For 8 crystals that contain rhodium, we report the density, transverse speed of sound and Young's modulus as obtained from calculations with r2SCAN, run in the unnamed code.

```
crystal,structure,density (g/cm³),transverse speed of sound (km/s),Young's modulus (GPa)
RhRu3,Cu3Au type,12.427,4.163,528.55
AgRhIr2,P3m1,16.742,2.471,269.43
Cu2RhIr,P3m1,13.500,2.721,262.02
AlNiRh,P3m1,8.192,3.284,230.35
MnCoRhGe,F-43m,9.390,2.930,212.76
Ti3Co4Rh,R-3m,8.034,2.772,168.71
LaRh2,cubic Laves,10.225,2.178,131.03
LiSc2Rh,Heusler,4.734,2.416,75.21
```

The density ranges from 4.734 g/cm³ for LiSc2Rh up to 16.742 g/cm³ for AgRhIr2. As a rule, though not without exceptions, the crystals whose density is higher are also those whose Young's modulus is higher. An example that runs the other way is LaRh2, whose density of 10.225 g/cm³ is higher than the 8.192 g/cm³ of AlNiRh, while its Young's modulus, 131.03 GPa, is lower than the 230.35 GPa found for AlNiRh.